Here we turn to 16 crystals that contain zinc, whose band gap and minimum optical phonon frequency were calculated with PBEsol. All calculations were made in Quantum ESPRESSO 7.5, and the table below sets out the results.

```
crystal	band gap (eV)	min. optical phonon at Γ (cm⁻¹)
ScZn2 (I4/mmm)	0.00	152.43
ZnSiO3 (R-3)	3.88	141.80
ZrZn2 (cubic Laves)	0.00	105.47
NaZn2 (cubic Laves)	0.00	100.43
Mg2ZnCdS4 (C2/m)	1.22	75.51
NaZn3 (Cu3Au type)	0.00	75.07
ZnSiO3 (Amm2)	2.91	73.11
MgZnS2 (R3m)	2.36	72.21
HfZnN2 (R-3m)	1.60	56.26
CaZn2O3 (P3m1)	1.21	54.12
Ta2ZnO6 (P4_2/mnm)	2.86	40.89
MgZnTe2 (R3m)	1.31	37.20
ZnPbSeS (P3m1)	0.60	25.21
ZnHg3Se4 (Amm2)	0.00	15.42
ZnSnO3 (Amm2)	0.37	-26.74
MgZnAsF (P-6m2)	0.00	-127.74
```

One looks in vain here for a clear link between the band gap and the minimum optical phonon frequency. The highest minimum optical phonon frequency in the table belongs to ScZn2 (152.43 cm⁻¹), the lowest to MgZnAsF (−127.74 cm⁻¹).

A minus sign in front of a phonon frequency in this table marks it as imaginary, and an imaginary frequency shows that this form of the structure is not stable.